**Crystals of space group P-3m1: calculated formation energy, volume per atom and minimum direct gap**

Using VASP 6.6.1 at the r2SCAN level, we have calculated the formation energy, volume per atom and minimum direct gap of 15 crystals of space group P-3m1. The results are collected in the table below.

| crystal | formation energy (eV/atom) | volume per atom (Å³) | minimum direct gap (eV) |
|---|---|---|---|
| Hf2GeO6 | −2.903 | 10.11 | 2.82 |
| Hf2CN4 | −1.391 | 12.19 | 3.08 |
| Ca2SiO4 | −3.227 | 13.01 | 4.96 |
| Nb2Pb4O9 | −2.032 | 15.94 | 2.94 |
| ScAu2BiO4 | −1.540 | 15.97 | 2.24 |
| TiTl2F6 | −3.010 | 16.02 | 4.14 |
| Ba4Nb2O9 | −3.174 | 16.93 | 3.52 |
| Zr2HfS6 | −1.501 | 19.46 | 0.56 |
| Ca2MgS3 | −2.172 | 21.21 | 3.80 |
| CaMg2Sb2 | −0.880 | 28.53 | 2.00 |
| SrCa2P2 | −1.339 | 28.74 | 2.28 |
| Na2AgI3 | −1.187 | 31.81 | 3.13 |
| Pb6Te5Se | −0.535 | 33.96 | 0.99 |
| K2AgI3 | −1.310 | 38.23 | 3.08 |
| Rb2PtSi2 | −0.094 | 40.77 | 0.25 |

Of the crystals considered, Rb2PtSi2 has the largest volume per atom, at 40.77 Å³, whereas Hf2GeO6 has the smallest, at 10.11 Å³. On the whole, the data show a positive tendency, with a higher formation energy mostly found alongside a larger volume per atom. Comparing Ba4Nb2O9 with Hf2CN4 illustrates a departure from the trend. With a volume per atom of 16.93 Å³ against 12.19 Å³, Ba4Nb2O9 might be expected to follow the pattern, yet its formation energy of −3.174 eV/atom is lower than the −1.391 eV/atom found for Hf2CN4.